Using VASP with PBE, we calculated the volume per atom and density of 16 crystals of space group P-6m2, and the results are collected in the table. Only the formula is needed for the mean atomic mass, so it is not a result of the calculations.

| crystal | mean atomic mass (u) | volume per atom (Å³) | density (g/cm³) |
|---|---|---|---|
| Sc2AlN2 | 28.98 | 15.4 | 3.133 |
| MgS5 | 30.77 | 24.5 | 2.087 |
| CdO5 | 32.07 | 16.7 | 3.194 |
| Mn2Al2Cu | 45.48 | 15.5 | 4.860 |
| Ti3Se | 55.64 | 17.6 | 5.250 |
| Zr3S2 | 67.56 | 19.8 | 5.660 |
| Cu5Mo | 68.95 | 12.9 | 8.882 |
| Ga2As | 71.46 | 22.3 | 5.321 |
| PdGe5 | 78.26 | 18.5 | 7.013 |
| SnSe5 | 85.59 | 24.4 | 5.832 |
| Ga2BSb3 | 85.92 | 22.7 | 6.296 |
| CdBr3 | 88.03 | 40.1 | 3.646 |
| Ga3I2 | 92.59 | 45.7 | 3.362 |
| ZrHfSe4 | 97.60 | 22.3 | 7.277 |
| GaSb5 | 113.09 | 26.3 | 7.151 |
| Ag3Sb2 | 113.43 | 28.2 | 6.681 |

Sorting by volume per atom shows a tendency: the larger the volume per atom, the higher the mean atomic mass, with some departures. Consider MgS5 and PdGe5. Although the volume per atom of MgS5 is larger (24.5 Å³ against 18.5 Å³), its mean atomic mass is lower: 30.77 u against 78.26 u. CdO5 is another exception: its volume per atom is larger than that of Cu5Mo (16.7 Å³ vs. 12.9 Å³), yet its mean atomic mass is lower (32.07 u vs. 68.95 u).

Usually, PBE overestimates volumes slightly, so densities come out slightly low.